## Tabulated transverse speed of sound and volume per atom of crystals that contain lithium

Listed below are 10 crystals that contain lithium together with their transverse speed of sound and volume per atom, as calculated with PBE using CP2K. Volumes from PBE usually exceed measured ones slightly, which makes the densities slightly too low.

| crystal | transverse speed of sound (km/s) | volume per atom (Å³) |
|---|---|---|
| Li3NbTe3S (R3m) | 1.323 | 33.87 |
| LiCSN (P6_3mc) | 2.045 | 21.38 |
| Li2AlInSe4 (I-4) | 2.049 | 25.47 |
| LiGaSe2 (I-42d) | 2.111 | 24.21 |
| LiAlAg2 (Heusler) | 2.285 | 15.98 |
| Li2BrCl (P4/mmm) | 2.658 | 19.25 |
| LiSbS2 (R-3m) | 2.701 | 20.85 |
| Li4BrCl3 (Pm-3m) | 2.934 | 18.25 |
| LiAlS2 (P3m1) | 3.031 | 20.19 |
| Li3N (P6/mmm) | 5.184 | 11.16 |

The transverse speed of sound and the volume per atom tend to move in opposite directions: where the transverse speed of sound is higher, the volume per atom is mostly smaller. The comparison of LiAlS2 with LiAlAg2 departs from the trend: the transverse speed of sound is 3.031 km/s for LiAlS2 and 2.285 km/s for LiAlAg2, but the volume per atom is 20.19 Å³ and 15.98 Å³, so LiAlS2 has the larger value. With 33.87 Å³, the volume per atom of Li3NbTe3S is the largest in the table. That of Li3N, 11.16 Å³, is the smallest.